Listed below are the maximum zone-centre phonon frequency without LO shift, density, mean nearest-neighbour distance and electronic permittivity of 7 crystals of space group P4/nmm. The numbers come from calculations with PBE as the method and VASP as the code.

| crystal | max. phonon at Γ, no LO shift (cm⁻¹) | density (g/cm³) | mean nearest-neighbour distance (Å) | electronic relative permittivity |
|---|---|---|---|---|
| LaCuSeO | 422.5 | 6.72 | 2.4552 | 8.1 |
| BaZnNF | 400.5 | 5.94 | 2.3904 | 5.7 |
| LiLaSO | 499.4 | 4.54 | 2.4125 | 5.2 |
| NaLaSO | 464.4 | 4.33 | 2.5679 | 4.9 |
| BaHBr | 825.3 | 4.68 | 2.9325 | 3.9 |
| BaHCl | 862.2 | 4.08 | 2.8642 | 3.6 |
| BaBrF | 249.9 | 5.02 | 2.9392 | 3.2 |

As a rule, where the electronic permittivity is higher, the mean nearest-neighbour distance is smaller. The electronic permittivity of LaCuSeO is higher than that of BaZnNF, 8.1 compared with 5.7, and still its mean nearest-neighbour distance is larger: 2.4552 Å for LaCuSeO, 2.3904 Å for BaZnNF. In the electronic permittivity column, the top value is found for LaCuSeO and the bottom value for BaBrF, 8.1 and 3.2 respectively. It should be kept in mind that some of these crystals exist only on paper, and calculations like these do not show whether they can be made.